For this sheet I ran r2SCAN calculations in GPAW on 9 point defects in crystals that contain germanium. The table gives the resulting defect formation energy, density of states near the Fermi level and outward shift of the neighbours.

```
crystal  crystal structure                                            defect  defect formation energy (eV)  DOS within 0.4 eV of the Fermi level (states/eV per atom)  mean outward shift of neighbours (Å)
NbGe3                Pm-3n                      Nb vacancy, cell of 31 atoms                          0.76                                                       0.79                                 0.008
Si4GeC3               Amm2                      Ge vacancy, cell of 31 atoms                         -0.84                                                       0.09                                -0.265
Li2CdGe            Heusler                      Ge vacancy, cell of 31 atoms                          0.72                                                       0.28                                -0.002
Ge7C                 P-43m        Ge vacancy (next to 1 C), cell of 31 atoms                          2.29                                                       0.23                                 0.374
Si6GeC5               Pmm2  Ge-on-C antisite (site 3 of 3), cell of 48 atoms                          3.24                                                       0.07                                 0.287
Si2Ge3C               P3m1  C-on-Si antisite (site 1 of 2), cell of 24 atoms                          1.21                                                       0.09                                -0.266
Li2AuGe              F-43m               Li-on-Au antisite, cell of 32 atoms                          0.73                                                       0.25                                -0.002
YTiGe               P4/nmm                      Ti vacancy, cell of 23 atoms                          2.32                                                       1.03                                -0.026
Ge3C                   R3m  C-on-Ge antisite (next to 3 C), cell of 28 atoms                          2.60                                                       0.17                                -0.449
```

The outward shift of the neighbours ranges from -0.449 Å for the C-on-Ge antisite in Ge3C up to 0.374 Å for the Ge vacancy in Ge7C. No clear tendency links the outward shift of the neighbours to the density of states near the Fermi level among these crystals. The defect energies are for neutral defects, with atoms exchanged with the pure elements.